### Point defects in crystals that contain oxygen compared by substitution energy, change in volume per atom and gap between filled and empty levels

Here are 10 point defects in crystals that contain oxygen, each with its substitution energy, change in volume per atom and gap between filled and empty levels as calculated by r2SCAN. The calculations were run in the unnamed code.

```
crystal     crystal structure                      defect  substitution energy (eV)  change in volume (%)  gap between filled and empty levels (eV)
ZnO               zinc blende  Ag-doped, cell of 32 atoms                      4.19                   1.7                                       0.0
Ba2LaTaO6                 R-3  Zr-doped, cell of 40 atoms                      1.81                   0.9                                       0.0
Mg3Zn5O8                   Cm  Ga-doped, cell of 32 atoms                      0.32                   0.9                                       0.0
MgZnSiGeO6                 R3  Ga-doped, cell of 40 atoms                      5.23                   1.8                                       0.0
Al3GaO6                    R3  Ge-doped, cell of 40 atoms                      3.53                   1.1                                       0.5
Ta3VO10                  Amm2  Mo-doped, cell of 42 atoms                      2.58                   1.9                                       0.7
GeO2                 P4_12_12  Fe-doped, cell of 24 atoms                      2.31                   0.6                                       1.2
YTaO4                    P2/c  Ru-doped, cell of 24 atoms                      7.90                   0.0                                       1.2
SrSiO3       cubic perovskite  Ca-doped, cell of 40 atoms                     −0.37                  −0.9                                       3.9
Y2O3                     C2/m  Lu-doped, cell of 30 atoms                      0.11                  −0.6                                       4.6
```

On the whole, the gap between filled and empty levels and the change in volume per atom move in opposite directions: where the gap between filled and empty levels is larger, the change in volume per atom is usually smaller. One exception is Mo-doped Ta3VO10. Its gap between filled and empty levels of 0.7 eV is larger than the 0.0 eV of Zr-doped Ba2LaTaO6, but its change in volume per atom, at 1.9 %, is larger than that of Zr-doped Ba2LaTaO6, at 0.9 %. The 3 crystals that contain zinc have a mean gap between filled and empty levels of 0.0 eV, while the rest average 1.7 eV. The defects are neutral, and the energies listed assume that atoms are exchanged with the pure elements.